### Computed lattice parameter c, mean nearest-neighbour distance and minimum direct gap for crystals with the rutile structure

Listed below are 12 crystals with the rutile structure together with their lattice parameter c, mean nearest-neighbour distance and minimum direct gap, as calculated with PBE using Quantum ESPRESSO 7.5.

```
crystal  c (Å)  mean nearest-neighbour distance (Å)  minimum direct gap (eV)
TiO2     2.965                               1.9591                      1.9
MgH2     3.012                               1.9433                      4.6
MgF2     3.094                               2.0159                      6.8
HfO2     3.231                               2.0994                      3.9
CdF2     3.562                               2.2600                      2.8
CaF2     3.584                               2.2743                      6.8
MgCl2    3.737                               2.5024                      4.5
CaCl2    4.191                               2.7566                      5.3
GeI2     4.412                               3.0137                      1.6
PbCl2    4.464                               2.9227                      3.2
SnI2     4.707                               3.2017                      1.7
PbI2     4.861                               3.2560                      2.2
```

Crystals with a larger lattice parameter c tend to have a larger mean nearest-neighbour distance as well. One counterexample is MgH2, whose lattice parameter c of 3.012 Å is larger than that of TiO2 (2.965 Å). Its mean nearest-neighbour distance of 1.9433 Å is nevertheless smaller than the 1.9591 Å found for TiO2. Among these crystals, PbI2 has the largest mean nearest-neighbour distance, at 3.2560 Å, and MgH2 the smallest, at 1.9433 Å.